The table below lists the substitution energy and change in volume per atom of 8 point defects in crystals that contain indium, all calculated with r2SCAN+rVV10 in the unnamed code.

\begin{tabular}{lrrrr}
\hline
crystal & crystal structure & defect & substitution energy (eV) & change in volume (\%) \\
\hline
Sc3InN4 & P4/mmm & C-doped, cell of 32 atoms & 4.1 & 0.705 \\
In7Pd3 & Im-3m & Ni-doped, cell of 40 atoms & 1.0 & -0.800 \\
Ga2In2Se3S & P3m1 & Ge-doped, cell of 32 atoms & 1.7 & 0.555 \\
In2O3 & R-3c & Ga-doped, cell of 30 atoms & -0.3 & -2.169 \\
GaInN2 & P-4m2 & Pb-doped, −0.5\% biaxial strain in the (001) plane, cell of 32 atoms & 2.4 & 1.050 \\
InSe & P-6m2 & Al-doped, cell of 32 atoms & -0.3 & -0.988 \\
In2Si2O7 & Fd-3m & Pb-doped, cell of 44 atoms & 3.2 & 1.421 \\
InCuSe2 & I-42d & Au-doped, cell of 32 atoms & 2.0 & -1.099 \\
\hline
\end{tabular}

As a rule of thumb for this table, the change in volume per atom is larger in crystals whose substitution energy is higher. Au-doped InCuSe2 and Ni-doped In7Pd3 go against this. Although Au-doped InCuSe2 has the higher substitution energy of the two, 2.0 eV against 1.0 eV, its change in volume per atom is smaller, −1.099 % against −0.800 %. The change in volume per atom spans from −2.169 % for Ga-doped In2O3 to 1.421 % for Pb-doped In2Si2O7.

Throughout, the defects carry no charge, and the atoms added or removed are exchanged with the pure elements.